For 15 crystals of space group I4/mmm, the volume per atom and density were calculated with MACE-MPA-0, using MACE 0.3.16, and the results are collected in the following table.

| crystal | volume per atom (Å³) | density (g/cm³) |
|---|---|---|
| Sn4PbS5 | 25.5 | 5.475 |
| BaFe2P2 | 18.2 | 5.680 |
| Mg3Ga | 21.0 | 2.817 |
| YAu2 | 21.5 | 12.409 |
| LuMn4Al8 | 14.8 | 5.263 |
| GdRu2Si2 | 17.1 | 8.073 |
| Ta3Nb4N7 | 11.0 | 10.902 |
| Cd4Bi2O | 24.1 | 8.680 |
| Al2Ni | 13.3 | 4.692 |
| MgC2 | 12.2 | 2.198 |
| Sr4Ti2TaNbO12 | 13.0 | 5.838 |
| Al12NiAgRh2 | 15.4 | 4.694 |
| YNi2B2C | 10.8 | 6.126 |
| Ca2ZnN2 | 16.3 | 3.544 |
| Al4Sn | 18.7 | 4.026 |

At one end of the range lies Sn4PbS5, whose volume per atom of 25.5 Å³ is the largest in the table. At the other end lies YNi2B2C, with 10.8 Å³. When the density is compared with the volume per atom, no consistent pattern is found for these crystals.

The relation used is that density is the mean atomic mass divided by the volume per atom, with the mass in u, the volume in Å³, and a factor of 1.6605 to obtain g/cm³. The table may be divided into the 3 crystals that contain nickel and the others. The mean volume per atom is 13.2 Å³ in the first group and 17.8 Å³ in the second.